# Defect formation energy and gap between filled and empty levels in a set of point defects in crystals that contain lanthanum

Listed here are 9 point defects in crystals that contain lanthanum with their defect formation energy and gap between filled and empty levels, calculated at the PBEsol level using the unnamed code.

| crystal | crystal structure | defect | defect formation energy (eV) | gap between filled and empty levels (eV) |
|---|---|---|---|---|
| LaScO3 | Pnma | O vacancy (5-fold site), cell of 39 atoms | 6.5 | 0.76 |
| La3YO6 | P3m1 | O vacancy (site 5 of 6), cell of 39 atoms | 6.5 | 0.69 |
| LaOF | R-3m | F vacancy, cell of 23 atoms | 6.3 | 0.65 |
| LaYNb2O8 | C2 | Nb vacancy (site 2 of 2), cell of 23 atoms | 12.7 | 0.57 |
| La5YO9 | Cm | O vacancy (site 4 of 9), cell of 44 atoms | 6.5 | 0.46 |
| Ba2LaTaO6 | R-3 | O vacancy, cell of 29 atoms | 6.4 | 0.18 |
| LaScFeBiO6 | R3 | O vacancy (4-fold site), cell of 29 atoms | 4.1 | 0.04 |
| La2O3 | P-3m1 | La vacancy, cell of 29 atoms | 4.0 | 0.00 |
| NaLaZr2O6 | Imm2 | La-on-Na antisite, cell of 40 atoms | -0.6 | 0.00 |

A larger gap between filled and empty levels usually goes together with a higher defect formation energy in this table. The tendency does not hold for the O vacancy in LaScO3 and the Nb vacancy in LaYNb2O8. The gap between filled and empty levels is 0.76 eV for the O vacancy in LaScO3 and 0.57 eV for the Nb vacancy in LaYNb2O8, so it is larger for the O vacancy in LaScO3, whereas the defect formation energy of the O vacancy in LaScO3 (6.5 eV) is lower than that of the Nb vacancy in LaYNb2O8 (12.7 eV). The F vacancy in LaOF and the O vacancy in La5YO9 form another exception. In my results the gap between filled and empty levels of the F vacancy in LaOF is 0.65 eV and that of the O vacancy in La5YO9 is 0.46 eV, making it the larger gap between filled and empty levels of the two. The defect formation energy of the F vacancy in LaOF, however, is 6.3 eV, which is lower than the 6.5 eV found for the O vacancy in La5YO9. Among these crystals, the defect formation energy reaches its maximum of 12.7 eV for the Nb vacancy in LaYNb2O8 and its minimum of -0.6 eV for the La-on-Na antisite in NaLaZr2O6. Crystals that contain yttrium, of which there are 3, average 8.6 eV in defect formation energy, while the others average 4.5 eV.

I treat the defects as neutral and give their energies for exchange of atoms with the pure elements.